The longitudinal speed of sound, maximum zone-centre phonon frequency without LO shift, shear modulus and Debye temperature of crystals of space group I-4m2

The table below lists the calculated longitudinal speed of sound, maximum zone-centre phonon frequency without LO shift, shear modulus and Debye temperature of 8 crystals of space group I-4m2, obtained with PET-OMat-S in UPET 0.3.1.

\begin{tabular}{lrrrr}
\hline
crystal & longitudinal speed of sound (km/s) & max. phonon at Γ, no LO shift (cm⁻¹) & shear modulus (GPa) & elastic Debye temperature (K) \\
\hline
CoNiB2 & 7.7 & 741.32 & 118 & 672.47 \\
Mg5Se3S2 & 5.1 & 370.78 & 17 & 278.94 \\
NbAl2Ni & 5.8 & 364.77 & 46 & 385.52 \\
Ga2TlP3 & 4.6 & 336.39 & 36 & 304.74 \\
Mg2HgTe2Se & 3.3 & 270.94 & 14 & 176.06 \\
CoNiCuMo & 5.7 & 258.69 & 72 & 400.34 \\
CoCuRhMo & 5.6 & 240.22 & 76 & 387.27 \\
Ga2InBi3 & 2.8 & 169.99 & 15 & 151.56 \\
\hline
\end{tabular}

- Among these crystals, CoNiB2 has the highest longitudinal speed of sound at 7.7 km/s, while Ga2InBi3 has the lowest at 2.8 km/s.
- There is a general trend for the longitudinal speed of sound to be higher where the Debye temperature is higher.
- Still, there are departures from the trend, such as Ga2TlP3 and Mg5Se3S2. Here Ga2TlP3 has the higher Debye temperature, at 304.74 K against 278.94 K, while its longitudinal speed of sound is lower, at 4.6 km/s against 5.1 km/s.
- On average, the longitudinal speed of sound comes to 6.4 km/s for the 3 crystals that contain nickel and to 4.3 km/s for the others.